**Calculated band gaps of crystals that contain caesium**

For 17 crystals that contain caesium we computed the band gaps at the r2SCAN+rVV10 level in VASP. The results are given in the following table. For the structures, we relied on a prior relaxation with PBEsol. The mean atomic mass column is derived from the formula alone and is not part of the computed results.

| crystal | band gap (eV) | mean atomic mass (u) |
|---|---|---|
| Cs2TiF6 (P-3m1) | 5.5 | 47.52 |
| Cs2CdPbBr3Cl3 (R3m) | 2.6 | 93.15 |
| Cs4NaTa2AgS8 (F222) | 2.7 | 80.05 |
| CsAg2I3 (Cmcm) | 2.8 | 121.56 |
| CsAgF3 (I4/mcm) | 0.0 | 59.55 |
| Cs2AgBiBr6 (Fm-3m) | 1.5 | 106.21 |
| CsAuBr2Cl (Cm) | 0.3 | 105.03 |
| CsCdBr3 (P6_3/mmc) | 3.5 | 97.01 |
| CsI3 (Pnma) | 2.1 | 128.40 |
| Cs2CuSbF6 (P4/mmm) | 0.2 | 56.51 |
| Cs2Te (Pnma) | 2.3 | 131.14 |
| Cs2InAgF6 (Fm-3m) | 2.6 | 60.25 |
| Cs2CdPbBr6 (Fm-3m) | 2.2 | 106.49 |
| CsMnSb (P4/nmm) | 0.9 | 103.20 |
| Cs3Rb2I3Br2 (I4/mmm) | 4.2 | 111.02 |
| Cs2BrCl (P4/mmm) | 5.4 | 95.29 |
| Cs2NaTaS4 (Fddd) | 3.1 | 74.75 |

The band gap is largest for Cs2TiF6 (5.5 eV) and smallest for CsAgF3 (0.0 eV). Comparing the mean atomic mass with the band gap across the table shows no clear pattern. The mean atomic mass barely differs between CsAgF3 (59.55 u) and Cs2InAgF6 (60.25 u), yet the band gap is 0.0 eV for the first and 2.6 eV for the second.